**Fermi velocity and maximum atomic spin moment, calculated for crystals that contain nickel**

The table gives Fermi velocity and maximum atomic spin moment for 8 crystals that contain nickel, calculated with LDA in Elk 10.4.9. Structures come from an earlier relaxation with PBEsol. Mean atomic masses come from the formulas, not from the calculations.

| crystal | mean atomic mass (u) | mean Fermi velocity (×10⁵ m/s) | max. spin moment of an atom (μB) |
|---|---|---|---|
| MnNiSb (half-Heusler) | 78 | 7.6 | 3.5 |
| MnNiAuGe (F-43m) | 96 | 4.8 | 3.5 |
| MnNi (CsCl type) | 57 | 3.4 | 3.3 |
| MnCoNiGe (F-43m) | 61 | 2.8 | 3.1 |
| VNiSi (half-Heusler) | 46 | 1.5 | 0.6 |
| NiCu (CsCl type) | 61 | 2.1 | 0.0 |
| FeNi (CsCl type) | 57 | 2.2 | 0.0 |
| Fe3Ni (Cu3Au type) | 57 | 2.4 | 0.0 |

A higher Fermi velocity tends to go with a larger maximum atomic spin moment, though not without exceptions. FeNi and VNiSi go against this tendency. The Fermi velocity of FeNi is 2.2 ×10⁵ m/s and that of VNiSi is 1.5 ×10⁵ m/s, but the maximum atomic spin moment of FeNi, 0.0 μB, is smaller than that of VNiSi, 0.6 μB. The maximum atomic spin moment averages 3.4 μB among the 4 crystals that contain manganese and 0.1 μB among the rest.